We calculate the electron–phonon coupling constant, volume per atom and phonon-limited resistivity at 300 K of 8 crystals of three elements with r2SCAN in the unnamed code, and the table below gives the results.

| crystal | electron–phonon coupling λ | volume per atom (Å³) | resistivity from phonons at 300 K (μΩ cm) |
|---|---|---|---|
| AlNi5As (P4/mmm) | 0.074 | 11.843 | 11.73 |
| Al2PtRu (P4/mmm) | 0.079 | 13.604 | 2.99 |
| Ta2Al3Ni (R-3m) | 0.236 | 14.607 | 21.37 |
| Zr2CN (Pmmn) | 0.397 | 12.576 | 13.10 |
| Lu3MgO (Pm-3m) | 0.405 | 20.547 | 35.54 |
| Zr3MoSi2 (Fmm2) | 0.429 | 17.835 | 40.94 |
| BaGa3Pt (I4mm) | 0.571 | 21.835 | 24.99 |
| WMo3N4 (P-3m1) | 0.730 | 10.031 | 17.81 |

Crystals with a higher phonon-limited resistivity at 300 K mostly have a larger volume per atom as well. WMo3N4 and Al2PtRu go against this tendency: WMo3N4 has the higher phonon-limited resistivity at 300 K (17.81 μΩ cm against 2.99 μΩ cm), yet its volume per atom is smaller, 10.031 Å³ against 13.604 Å³. Of all entries, BaGa3Pt shows the largest volume per atom (21.835 Å³) and WMo3N4 the smallest volume per atom (10.031 Å³).